For 9 crystals of space group Pca2_1, the table gives the Poisson's ratio and lattice parameter c that MACE-MPA-0 calculations in MACE 0.3.16 yield.

```
crystal	Poisson's ratio	c (Å)
LiGeNO	0.21	5.042
LiSnNO	0.26	5.443
HfO2	0.28	5.087
ZnAlNO	0.29	5.159
ZnSnO3	0.30	5.330
CuSnO3	0.31	5.311
CdSnO3	0.33	5.583
PdPtTe4	0.34	6.703
TiNbO4	0.36	5.628
```

Of all entries, TiNbO4 has the highest Poisson's ratio, at 0.36, and LiGeNO the lowest Poisson's ratio, at 0.21. The Poisson's ratio and the lattice parameter c tend to rise together: a higher Poisson's ratio usually comes with a larger lattice parameter c. The tendency does not hold for ZnAlNO and LiSnNO. Although ZnAlNO has a higher Poisson's ratio (0.29 against 0.26), its lattice parameter c is smaller than that of LiSnNO (5.159 Å against 5.443 Å). Crystals that contain nitrogen, 3 in this table, reach a mean Poisson's ratio of 0.25, while the others average 0.32.